## Computed minimum direct gap and ionisation energy for sheets that contain oxygen

This table collects calculated minimum direct gap and ionisation energy for 12 sheets that contain oxygen, obtained with HSE06@PBE in GPAW 26.7.0. All crystal structures had previously been relaxed using PBE+D3(BJ).

```
crystal                  form  minimum direct gap (eV)  ionisation energy (eV)
CaH2O2               2 layers                     5.35                   6.248
Li2TeO3          single layer                     5.59                   6.478
Ge2CO2               5 layers                     2.80                   8.460
PtO2       parallel, O over O                     3.53                   8.093
MgH2O2               2 layers                     5.03                   5.898
Ta2Mo2O11        single layer                     4.48                   9.788
Hg2SiO4              2 layers                     4.56                   7.985
AlClO                2 layers                     7.47                   8.893
WO2                  4 layers                     2.33                   6.514
AgNO2                5 layers                     3.02                   7.573
YIO                  2 layers                     4.86                   6.849
SnO2             single layer                     4.70                   9.698
```

The table shows no clear relation between the minimum direct gap and the ionisation energy. The minimum direct gap ranges from 2.33 eV for WO2 to 7.47 eV for AlClO.